For 15 crystals of space group F-43m, the table gives the density and volume per atom, all calculated in MACE at the MACE-MPA-0 level.

```
crystal     density (g/cm³)  volume per atom (Å³)
Mn2FeCo               8.389                11.117
LaTiAlGeO6            5.608                11.321
Li2AlRh               4.396                13.578
BaSrZnTeO6            6.222                13.716
In5CuO8               6.552                13.860
GaNiPtRe             14.798                14.299
BaSrHfNbO6            6.878                14.300
Li2ZnGe               4.330                14.562
NiCuPdSn              9.849                14.642
BaZrNbPbO6            7.067                14.678
Li2GaAu               7.675                15.176
RbSrLaWO6             6.073                16.183
TaPd5                12.104                16.303
VCr4CuS8              3.851                17.832
TaTeS                 7.492                25.164
```

The volume per atom ranges from 11.117 Å³ for Mn2FeCo up to 25.164 Å³ for TaTeS. Knowing the volume per atom of a crystal here doesn't tell you much about its density. The density follows from two numbers: the mean atomic mass and the volume per atom. Divide the first (in u) by the second (in Å³) and multiply by 1.6605 to get g/cm³.